Crystals of four elements: volumes per atom

For 12 crystals of four elements we computed the volumes per atom at the PBEsol level in SIESTA 5.4.2. The results are given in the following table. The mean atomic mass in the table comes straight from the formula, not from the calculations.

| crystal | mean atomic mass (u) | volume per atom (Å³) |
|---|---|---|
| Na2AlBC2 (P-6m2) | 18.0 | 12.6 |
| Li2TaNbO6 (P4/m) | 38.4 | 11.3 |
| Li2NbBiO6 (R3) | 41.2 | 11.2 |
| BaSrTi2O6 (Pm) | 41.7 | 12.3 |
| Co3PdPt2O6 (C2/m) | 64.1 | 10.1 |
| HfNbMo2N4 (P3m1) | 64.9 | 10.4 |
| AlWSe2S2 (Cmmm) | 72.1 | 20.2 |
| SrCuPdGe2 (I-4m2) | 80.6 | 19.0 |
| NiPdTeSe (P3m1) | 92.9 | 18.3 |
| In3SbAsP (P3m1) | 95.4 | 29.6 |
| YNb5VSn6 (Cmm2) | 101.3 | 20.6 |
| GaInBiAs (P3m1) | 117.1 | 30.5 |

As a rule of thumb for this table, the larger the volume per atom, the higher the mean atomic mass, although the trend is not strict. One exception is Na2AlBC2 compared with Co3PdPt2O6: Na2AlBC2 has the larger volume per atom of the two (12.6 Å³ against 10.1 Å³), yet its mean atomic mass is lower (18.0 u against 64.1 u). If we take only the 4 crystals that contain oxygen, the mean volume per atom is 11.2 Å³. For the rest it is 20.1 Å³. The volume per atom is largest for GaInBiAs (30.5 Å³) and smallest for Co3PdPt2O6 (10.1 Å³).